Computed band gap, ionisation energy and electron affinity for films with (100) faces

Here we look at 8 films with (100) faces. For each one, the band gap, ionisation energy and electron affinity were computed with LDA, using SIESTA, and the results are collected in the table. The geometry of each crystal comes from an earlier relaxation with PBEsol, a separate method.

| crystal | crystal structure | film | band gap (eV) | ionisation energy (eV) | electron affinity (eV) |
|---|---|---|---|---|---|
| Si2CN4(100) | Aea2 | 11.0 Å | 3.579 | 6.826 | 3.2 |
| GeO2(100) | rutile | 8.9 Å | 1.994 | 8.539 | 6.5 |
| ScInO3(100) | C2/m | 11.5 Å | 1.973 | 6.319 | 4.3 |
| GaInO3(100) | C2/m | 12.7 Å | 1.699 | 6.991 | 5.3 |
| MgGeN2(100) | Pna2_1 | 13.7 Å | 1.424 | 4.936 | 3.5 |
| CsNa3O2(100) | C2/m | 20.1 Å | 1.296 | 2.683 | 1.4 |
| Si5Sn(100) | I-4m2 | 7.9 Å, H-capped | 0.781 | 4.543 | 3.8 |
| Al5As4P(100) | I-4m2 | 6.0 Å | 0.243 | 5.437 | 5.2 |

The largest electron affinity belongs to GeO2(100) (6.5 eV), the smallest to CsNa3O2(100) (1.4 eV). Sort the rows by ionisation energy and the electron affinity mostly climbs along with it, so a higher ionisation energy usually means a larger electron affinity. Si2CN4(100) and Si5Sn(100) run against this tendency. Si2CN4(100) has the higher ionisation energy of the two (6.826 eV and 4.543 eV), while its electron affinity is smaller (3.2 eV and 3.8 eV).